**Crystals of the CdI2 type: mean nearest-neighbour distance and lattice parameter c**

Calculations with SCAN+rVV10 in VASP 6.6.1 give the mean nearest-neighbour distance and lattice parameter c for the 9 crystals of the CdI2 type in the table below.

<table>
<tr><th>crystal</th><th>mean nearest-neighbour distance (Å)</th><th>c (Å)</th></tr>
<tr><td>VTe2</td><td>2.7033</td><td>6.49</td></tr>
<tr><td>CrTe2</td><td>2.6879</td><td>6.14</td></tr>
<tr><td>SnS2</td><td>2.5691</td><td>5.96</td></tr>
<tr><td>Te2C</td><td>2.4672</td><td>6.53</td></tr>
<tr><td>CoCl2</td><td>2.4279</td><td>5.69</td></tr>
<tr><td>PtS2</td><td>2.3721</td><td>5.25</td></tr>
<tr><td>PtO2</td><td>2.0251</td><td>4.03</td></tr>
<tr><td>PdO2</td><td>2.0079</td><td>4.14</td></tr>
<tr><td>NiO2</td><td>1.8584</td><td>4.38</td></tr>
</table>

Of all the crystals in the table, Te2C has the largest lattice parameter c, 6.53 Å, and PtO2 the smallest, 4.03 Å. Crystals with a larger lattice parameter c mostly have a larger mean nearest-neighbour distance as well. Te2C and CrTe2 go against this. Although Te2C has the larger lattice parameter c of the two (6.53 Å and 6.14 Å), its mean nearest-neighbour distance of 2.4672 Å is smaller than the 2.6879 Å of CrTe2.